# Band gaps of crystals that contain sulfur

Take 10 crystals that contain sulfur. Their band gaps were worked out with PBEsol+SOC in GPAW, and that is what the table shows. All crystal structures had been relaxed with PBE before these calculations were run. Keep in mind that the mean atomic mass is fixed by the formula and isn't calculated.

| crystal | structure | band gap (eV) | mean atomic mass (u) |
|---|---|---|---|
| SO3 | R-3c | 1.54 | 20.01 |
| Mg2SeS | Pmn2_1 | 2.48 | 39.91 |
| Al2SeS | Pmn2_1 | 1.63 | 41.25 |
| MgZnSeS | Pmm2 | 1.77 | 50.18 |
| Cu2SeS | P3m1 | 0.00 | 59.53 |
| Zn2SeS | Pmn2_1 | 1.24 | 60.45 |
| ZnCdSeS | Pmm2 | 0.70 | 72.21 |
| InS | rock salt | 0.00 | 73.44 |
| Cd2SeS | Pmn2_1 | 0.46 | 83.96 |
| In2SeS | Pmn2_1 | 1.12 | 85.17 |

If you sort by band gap, the mean atomic masses tend to drop as you go, so a larger band gap mostly goes with a lower mean atomic mass. An exception is In2SeS: its band gap is larger than that of Cu2SeS (1.12 eV against 0.00 eV), yet its mean atomic mass is higher (85.17 u against 59.53 u).